### The effective hole masses of crystals of three elements from calculation

Collected below are the effective hole masses of 13 crystals of three elements, obtained from LDA calculations carried out with SIESTA. Geometries were taken from an earlier relaxation with PBE. Only the mean atomic mass is independent of the calculations. It is obtained from the formula of each crystal.

| crystal | mean atomic mass (u) | hole mass (mₑ) |
|---|---|---|
| BaPt2S3 (P4_12_12) | 103.95 | 1.0 |
| HfPbO3 (P4/mbm) | 86.74 | 1.0 |
| Bi3AsO7 (P-1) | 73.99 | 1.8 |
| HfCdO3 (Cm) | 67.78 | 1.5 |
| Al2In3P5 (R3m) | 55.33 | 0.2 |
| TiWO5 (Pmn2_1) | 44.53 | 2.3 |
| Sc3In2N5 (I4/mmm) | 43.45 | 0.5 |
| Zn3GeO4 (P3m1) | 41.60 | 2.2 |
| MgZn3O4 (P3m1) | 35.56 | 0.6 |
| Al3InN4 (P3m1) | 31.47 | 0.7 |
| MgZnO2 (Pm) | 30.42 | 1.0 |
| ZnSiO3 (R-3) | 28.29 | 2.1 |
| Sc3Al2N5 (C2/m) | 25.89 | 0.4 |

No crystal in the table exceeds TiWO5 in effective hole mass (2.3 mₑ), and none falls below Al2In3P5 (0.2 mₑ). No clear relation between effective hole mass and mean atomic mass emerges from this table. The 8 crystals that contain oxygen have a mean effective hole mass of 1.6 mₑ, compared with 0.6 mₑ for the rest.